Listed below are the minimum optical phonon frequency and formation energy of 12 crystals that contain thallium. All values were obtained from calculations with PBE in VASP 6.6.1.

| crystal | structure | min. optical phonon at Γ (cm⁻¹) | formation energy (eV/atom) |
|---|---|---|---|
| RbTlF4 | P4/mbm | −84 | −2.1474 |
| Ba2TlReO6 | Fm-3m | −218 | −1.9250 |
| Tl3BrF2 | P-6m2 | −34 | −1.3957 |
| LuTlTe2 | R-3m | 38 | −1.0045 |
| TlPbI3 | cubic perovskite | −38 | −0.6445 |
| Tl2CdSnTe4 | I-42m | 18 | −0.3076 |
| AlTlSeS | P4/mmm | −207 | −0.2358 |
| KTl2Bi | Heusler | 52 | −0.2045 |
| Ga2TlP3 | I-4m2 | 51 | −0.1786 |
| Li2AlTl | Heusler | 125 | −0.1278 |
| Tl2Te5 | I4/m | 19 | −0.0325 |
| InTlAsP | Pmm2 | 40 | −0.0265 |

Li2AlTl is found to have the highest minimum optical phonon frequency in the table (125 cm⁻¹), while Ba2TlReO6 has the lowest (−218 cm⁻¹). A higher formation energy tends to go with a higher minimum optical phonon frequency in this table. An exception is found in AlTlSeS and Tl3BrF2: AlTlSeS has the higher formation energy of the two (−0.2358 eV/atom against −1.3957 eV/atom), yet its minimum optical phonon frequency is lower than that of Tl3BrF2 (−207 cm⁻¹ against −34 cm⁻¹).

The phonon frequencies are tabulated with imaginary values written as negative numbers. Any such value indicates that the structure is not stable in its present form.